**Ionisation energy, surface energy and band gap across films that contain aluminium**

The table lists ionisation energy, surface energy and band gap for 13 films that contain aluminium. All values were calculated with r2SCAN in the unnamed plane-wave code.

\begin{tabular}{lrrrrr}
\hline
crystal & crystal structure & film & ionisation energy (eV) & surface energy (J/m²) & band gap (eV) \\
\hline
Al4SbAsP2(11-20) & R3m & 6.1 Å & 5.336 & 0.836 & 0.4 \\
Al2GaInN4(100) & I-4 & 11.3 Å & 5.038 & 2.859 & 0.6 \\
Al3In3Sb2AsP3(10-10) & P31m & 18.9 Å & 4.637 & 0.297 & 0.7 \\
Al4C3(11-20) & R-3m & 8.3 Å & 4.864 & 2.027 & 1.2 \\
Al6As5P(010) & Cm & 12.1 Å & 5.670 & 0.865 & 1.4 \\
Al2GaAsP2(010) & Imm2 & 7.8 Å & 5.702 & 0.922 & 1.5 \\
Al2InN3(11-20) & P3m1 & 6.5 Å & 5.446 & 1.765 & 1.6 \\
AlCuO2(10-10) & P6\_3/mmc & 7.4 Å & 4.766 & 1.149 & 1.7 \\
AlInP2(11-20) & P3m1 & 10.0 Å & 5.659 & 0.732 & 1.8 \\
AlGaBAs3(11-20) & P3m1 & 3.8 Å & 5.745 & 0.481 & 1.9 \\
AlInO3(11-20) & R3c & 10.4 Å & 6.826 & 1.520 & 2.4 \\
AlN(110) & zinc blende & 15.5 Å & 5.815 & 2.520 & 3.3 \\
Al2O3(001) & C2/m & 5.5 Å & 6.840 & 1.158 & 3.9 \\
\hline
\end{tabular}

The band gap ranges from 0.4 eV for Al4SbAsP2(11-20) to 3.9 eV for Al2O3(001). Crystals with a higher ionisation energy tend to have a larger band gap. Exceptions exist. Take Al4SbAsP2(11-20): its ionisation energy, 5.336 eV, is higher than that of AlCuO2(10-10), 4.766 eV. Yet its band gap, 0.4 eV, is smaller than that of AlCuO2(10-10), 1.7 eV.